We ran WC calculations in Elk 10.4.9 for 9 crystals of three elements. The table gives the resulting minimum direct gap and effective electron mass for each of them. The crystal structures had been relaxed with r2SCAN before these calculations.

| crystal | structure | minimum direct gap (eV) | electron mass (mₑ) |
|---|---|---|---|
| BaClF | P4/nmm | 5.290 | 0.56 |
| AlInO3 | R-3 | 2.819 | 0.27 |
| SnPbO3 | cubic perovskite | 2.435 | 0.24 |
| PbZrO3 | cubic perovskite | 2.356 | 0.27 |
| SrTiO3 | cubic perovskite | 2.177 | 0.55 |
| Hf2SN2 | P-3m1 | 1.876 | 0.43 |
| BaTiO3 | cubic perovskite | 1.871 | 0.58 |
| KLi2Sb | Heusler | 1.637 | 0.47 |
| Al3Sb2As | I-4m2 | 0.857 | 0.12 |

There is no clear connection between the effective electron mass and the minimum direct gap of these crystals. The effective electron mass is largest for BaTiO3 (0.58 mₑ) and smallest for Al3Sb2As (0.12 mₑ).